**Distance to the site's neighbours, substitution energy, change in volume per atom and density of states near the Fermi level of point defects in crystals that contain barium**

Here are 7 point defects in crystals that contain barium. Their distance to the site's neighbours, substitution energy, change in volume per atom and density of states near the Fermi level were calculated with r2SCAN in the unnamed plane-wave code.

| crystal | crystal structure | defect | mean distance to neighbours (Å) | substitution energy (eV) | change in volume (%) | DOS within 0.4 eV of the Fermi level (states/eV per atom) |
|---|---|---|---|---|---|---|
| BaRuO3 | R-3m | Se-doped, cell of 30 atoms | 2.3897 | 3.90 | 6.12 | 0.581 |
| Ba2IrO4 | I4/mmm | P-doped, cell of 35 atoms | 2.2284 | 4.92 | 3.39 | 0.513 |
| BaPdSiGe2 | I4mm | In-doped, cell of 25 atoms | 2.7410 | 0.16 | 1.66 | 0.345 |
| Ba5Si3 | P4/ncc | Ga-doped, cell of 32 atoms | 2.4894 | 0.35 | 0.24 | 0.551 |
| Ba2Nb5O9 | P4/mmm | N-doped, cell of 32 atoms | 2.0509 | 2.60 | 0.14 | 0.185 |
| Ba6Bi3O2 | I4/mmm | Si-doped, cell of 33 atoms | 3.5751 | 2.43 | -1.08 | 0.652 |
| Ba3P | P6_3/mcm | Sr-doped, cell of 24 atoms | 3.0368 | 0.05 | -1.28 | 1.061 |

- At 1.061 states/eV per atom, the density of states near the Fermi level of Sr-doped Ba3P is the highest here. The density of states near the Fermi level of N-doped Ba2Nb5O9, 0.185 states/eV per atom, is the lowest.
- Crystals with a higher density of states near the Fermi level mostly have a larger distance to the site's neighbours too.
- Se-doped BaRuO3 and In-doped BaPdSiGe2 go against this: Se-doped BaRuO3 has the higher density of states near the Fermi level (0.581 states/eV per atom vs 0.345 states/eV per atom), yet its distance to the site's neighbours is smaller (2.3897 Å vs 2.7410 Å).

These are neutral defects. Atoms added or removed are taken from or put into the pure elements.